**Calculated volume per atom, density of states near the Fermi level and density for crystals that contain zinc**

The following table contains calculated values: the volume per atom, density of states near the Fermi level and density of 11 crystals that contain zinc, obtained with rev-vdW-DF2 in VASP. The mean atomic mass follows from the formula and is therefore not a calculated result.

```
crystal        structure  volume per atom (Å³)  mean atomic mass (u)  DOS within 0.2 eV of the Fermi level (states/eV per atom)  density (g/cm³)
Zn4SeS3             Imm2                19.404                    55                                                      0.090             4.67
ZnGeO3               R3m                11.885                    37                                                      0.150             5.20
CaZnSn2S4           P4mm                22.996                    59                                                      0.173             4.25
CaZnSn2Se4          P4mm                25.945                    82                                                      0.234             5.27
ZnPbBiCl           P-6m2                27.947                   129                                                      0.272             7.68
ZnPbBiI            P-6m2                34.912                   152                                                      0.273             7.24
ZnCdSe2             P4mm                25.467                    84                                                      0.410             5.47
Zn3CrTl2Se4        P-4m2                23.637                    97                                                      0.430             6.83
TiZn2        cubic Laves                14.854                    60                                                      0.769             6.66
HfZn2        cubic Laves                16.149                   103                                                      1.165            10.60
ZrZn2        cubic Laves                16.520                    74                                                      1.270             7.44
```

The highest density of states near the Fermi level is found for ZrZn2 and the lowest for Zn4SeS3. As the density of states near the Fermi level increases, the density mostly increases too. TiZn2 and ZnPbBiCl form an exception: with density of states near the Fermi level values of 0.769 states/eV per atom and 0.272 states/eV per atom, the density of TiZn2 (6.66 g/cm³) is lower than that of ZnPbBiCl (7.68 g/cm³). Along TiZn2 0.769 states/eV per atom, ZrZn2 1.270 states/eV per atom, HfZn2 1.165 states/eV per atom, where one element descends its group, the density of states near the Fermi level does not move steadily up or down.